## Ionisation energy and surface energy computed for a set of films with (010) faces

Each of the 8 films with (010) faces in the table was calculated with r2SCAN in VASP, and the table gives the resulting ionisation energy and surface energy.

| crystal | crystal structure | film | ionisation energy (eV) | surface energy (J/m²) |
|---|---|---|---|---|
| CsBaI3(010) | Pnma | 5.2 Å | 6.6 | 0.141 |
| PbF2(010) | Pnma | 5.8 Å | 6.3 | 0.393 |
| Na2CuF4(010) | P2_1/c | 9.2 Å | 5.6 | 0.568 |
| Ga2In2SbAs3(010) | Cm | 4.2 Å | 5.3 | 0.396 |
| AlIn2As3(010) | Imm2 | 18.9 Å | 5.2 | 0.601 |
| Cd2Ag3BiO6(010) | C2/m | 15.2 Å | 5.1 | 0.632 |
| Mg5ZnO6(010) | Cmmm | 6.3 Å | 4.5 | 1.081 |
| ZrO2(010) | P2_1/c | 7.8 Å | 3.8 | 2.586 |

The highest ionisation energy in the table belongs to CsBaI3(010) (6.6 eV), the lowest to ZrO2(010) (3.8 eV). As a rule, though not without exceptions, the ionisation energy is lower for crystals whose surface energy is higher. The tendency does not hold for Na2CuF4(010) and Ga2In2SbAs3(010). Although the surface energy of Na2CuF4(010) is higher (0.568 J/m² compared with 0.396 J/m²), its ionisation energy of 5.6 eV is higher than the 5.3 eV of Ga2In2SbAs3(010). Among the 3 crystals that contain oxygen, the ionisation energy averages 4.5 eV. For the remaining crystals, the average is 5.8 eV.